**Calculated minimum direct gaps of crystals of three elements**

For 11 crystals of three elements, the table gives minimum direct gaps. The values come from r2SCAN calculations run in Quantum ESPRESSO. The structures used here had earlier been relaxed with PBE. The column of mean atomic mass is taken from the formulas alone.

```
crystal  structure  mean atomic mass (u)  minimum direct gap (eV)
AlB2N3      Cmc2_1                  15.1                     4.87
MgSiP2       I-42d                  28.6                     1.65
Ca2ZnO3       Immm                  32.3                     3.38
YNbO4         Cmmm                  41.0                     2.83
MgZn3S4      P-43m                  43.6                     2.78
NaNbS2    P6_3/mmc                  45.0                     1.50
AgBS2        I-42d                  45.7                     2.63
LiAgCl2     Pmn2_1                  46.4                     2.79
KSrCl3      P4/mbm                  46.6                     5.31
RbAgS       I4/mmm                  75.1                     2.18
CsAgCl2       Cmcm                  77.9                     3.10
```

KSrCl3 and NaNbS2 mark the two ends of the range in minimum direct gap, with 5.31 eV and 1.50 eV. No clear trend links mean atomic mass to minimum direct gap in this set.

The mean atomic mass barely separates LiAgCl2 (46.4 u) from KSrCl3 (46.6 u), whereas the minimum direct gap does: 2.79 eV against 5.31 eV. A mean minimum direct gap of 2.27 eV holds for the 4 crystals that contain sulfur, against 3.42 eV for the rest.